### Films with (110) faces, calculated ionisation energy and electron affinity

The table lists the ionisation energy and electron affinity of 7 films with (110) faces, calculated with HSEsol in VASP. Structures: relaxed with LDA before these calculations.

```
crystal,crystal structure,film,ionisation energy (eV),electron affinity (eV)
SiO2(110),C222_1,12.9 Å,8.0,4.0
InSb(110),zinc blende,18.2 Å,4.9,3.8
ZnSnSb2(110),I-42d,6.6 Å,4.9,4.8
SnS2(110),I-42d,9.5 Å,7.0,4.6
LuScAl2N4(110),–,"8 Å, Lu at the surface",3.1,1.5
ScAl2GaN4(110),–,"8 Å, Ga at the surface",5.5,3.2
RbKCl2(110),P4/mmm,12.5 Å,7.1,0.9
```

The ionisation energy does not follow the electron affinity in any clear way. Of all entries, ZnSnSb2(110) has the largest electron affinity and RbKCl2(110) the smallest: 4.8 eV and 0.9 eV.